Distance to the site's neighbours and change in volume per atom computed for point defects in crystals that contain nitrogen

For 9 point defects in crystals that contain nitrogen, the distance to the site's neighbours and change in volume per atom were calculated with PBEsol in VASP and are given in the table.

```
crystal	crystal structure	defect	mean distance to neighbours (Å)	change in volume (%)
B2PN	Cm	16.7% Zn	2.437	49.3
Y2Sc3N5	Immm	Si-doped, cell of 30 atoms	2.532	4.1
Al2GaIn3N6	P3m1	As-doped, cell of 36 atoms	2.423	3.8
Ge3Sn3N8	C2	Sb-doped, cell of 28 atoms	2.038	3.6
GaN	wurtzite	Zr-doped, cell of 36 atoms	2.058	3.0
InAlN2	P3m1	25% O, +1% biaxial strain in the (0001) plane	2.142	2.8
AlGaIn2N4	I-4	25% Cd	2.222	0.5
AlBN2	R3m	Ge-doped, cell of 28 atoms	1.836	0.3
Ga3InN4	Pm	16.7% Si	1.797	-1.0
```

A tendency is seen for the change in volume per atom to be larger in crystals whose distance to the site's neighbours is larger. AlGaIn2N4 with 25% Cd does not follow this tendency. Compared with Sb-doped Ge3Sn3N8, it has the larger distance to the site's neighbours (2.222 Å against 2.038 Å), but the smaller change in volume per atom (0.5 % against 3.6 %).